For 19 crystals of three elements, the table gives the density and elastic constant C44 as calculated with PET-OMAD-S. The calculations were run in UPET 0.3.1.

| crystal | density (g/cm³) | C44 (GPa) |
|---|---|---|
| VRuSi (half-Heusler) | 6.6 | 46.26 |
| In3SbP2 (I-4m2) | 5.2 | 31.37 |
| Ba2SbCl (R-3m) | 4.6 | 16.31 |
| Zn2TeSe (R-3m) | 6.8 | 33.94 |
| TaBiS2 (R-3m) | 9.7 | 16.76 |
| MgZn2N2 (P-3m1) | 5.6 | 73.86 |
| LuInN2 (P4/mmm) | 10.4 | 125.34 |
| MgAlAu2 (P6_3/mmc) | 10.5 | 38.58 |
| LaGa3Pt (I4mm) | 9.2 | 31.38 |
| BaSiGe (R3m) | 4.8 | 33.78 |
| AlGa7Sb8 (P3m1) | 5.4 | 22.59 |
| LaAg3Si2 (P6/mmm) | 7.6 | 24.93 |
| GaInO3 (R3c) | 7.0 | 64.61 |
| ZrHfN2 (I4_1/amd) | 10.7 | 107.14 |
| VFeSb (half-Heusler) | 8.1 | 27.48 |
| W2Si3C5 (R3m) | 7.6 | 66.53 |
| AlW2C (R-3m) | 12.9 | 0.06 |
| YAl2Si2 (P-3m1) | 3.4 | 53.18 |
| RbCdCl3 (cubic perovskite) | 3.6 | 11.31 |

For these crystals, the elastic constant C44 does not follow the density in any clear way. The 3 crystals that contain nitrogen have a mean elastic constant C44 of 102.11 GPa, against 32.44 GPa for the rest. Looking at the elastic constant C44 column, LuInN2 comes out on top with 125.34 GPa and AlW2C at the bottom with 0.06 GPa.